**Crystals of space group I4/mcm: volume per atom and maximum zone-centre phonon frequency without LO shift**

This data set lists the volume per atom and maximum zone-centre phonon frequency without LO shift of 9 crystals of space group I4/mcm, all calculated with MACE-MPA-0 in MACE 0.3.16.

<table>
<tr><th>crystal</th><th>volume per atom (Å³)</th><th>max. phonon at Γ, no LO shift (cm⁻¹)</th></tr>
<tr><td>Co2Cu</td><td>12.019</td><td>369.94</td></tr>
<tr><td>ScBiO3</td><td>13.416</td><td>706.05</td></tr>
<tr><td>CaZrO3</td><td>13.685</td><td>791.13</td></tr>
<tr><td>Th2InH4</td><td>14.185</td><td>1218.78</td></tr>
<tr><td>Mg2Ni</td><td>17.354</td><td>265.44</td></tr>
<tr><td>Zr2Ni</td><td>18.705</td><td>174.47</td></tr>
<tr><td>In2Cu</td><td>20.295</td><td>151.85</td></tr>
<tr><td>NaGaSe2</td><td>24.304</td><td>257.61</td></tr>
<tr><td>TlSe</td><td>31.088</td><td>183.70</td></tr>
</table>

The largest volume per atom in the table belongs to TlSe, at 31.088 Å³. The smallest belongs to Co2Cu, at 12.019 Å³. The maximum zone-centre phonon frequency without LO shift and the volume per atom tend to run in opposite directions here: a higher maximum zone-centre phonon frequency without LO shift usually comes with a smaller volume per atom. Compare Th2InH4 with Co2Cu. Although Th2InH4 has the higher maximum zone-centre phonon frequency without LO shift (1218.78 cm⁻¹, against 369.94 cm⁻¹ for Co2Cu), its volume per atom of 14.185 Å³ is larger than the 12.019 Å³ of Co2Cu.